## Crystals of space group Pmm2: formation energy, density and mean nearest-neighbour distance

For this table we took 12 crystals of space group Pmm2 and ran PBE calculations in VASP 6.6.1 to get their formation energy, density and mean nearest-neighbour distance. Unlike the other columns, the mean atomic mass needed no calculation, since the formula fixed it.

| crystal | formation energy (eV/atom) | density (g/cm³) | mean nearest-neighbour distance (Å) | mean atomic mass (u) |
|---|---|---|---|---|
| V3Al2Mo3 | −0.1236 | 6.96 | 2.615 | 62 |
| Zr4Hf3In | −0.0605 | 9.23 | 3.136 | 127 |
| CsRbNa4B2O6 | −1.9565 | 3.46 | 1.899 | 31 |
| HfTiSiGe | −0.4463 | 7.99 | 2.645 | 82 |
| PdIrSi2 | −0.5136 | 10.46 | 2.463 | 89 |
| Zr3SiO8 | −3.0326 | 5.27 | 1.909 | 36 |
| Ga4Sb3P | −0.1852 | 5.10 | 2.544 | 84 |
| Zn5Pt3 | −0.3712 | 12.77 | 2.642 | 114 |
| LiZrNbAg | 0.1918 | 6.79 | 2.692 | 75 |
| YInSeO | −1.6067 | 4.34 | 2.479 | 75 |
| MnFe2CoPd8 | −0.1120 | 10.31 | 2.692 | 90 |
| AlGaBiN | −0.0688 | 6.59 | 2.187 | 80 |

We saw mean atomic mass follow density in the main, so that a higher density usually went with a higher mean atomic mass. One exception was V3Al2Mo3 against Ga4Sb3P. V3Al2Mo3 had the higher density (6.96 g/cm³ against 5.10 g/cm³), yet its mean atomic mass was lower, 62 u against 84 u.

We saw that Ga4Sb3P was less dense than V3Al2Mo3 despite its heavier atoms. They simply took up more room, at 27.498 Å³ per atom versus 14.759 Å³. The 3 crystals that contain oxygen had a mean density of 4.36 g/cm³, compared with 8.47 g/cm³ for the others.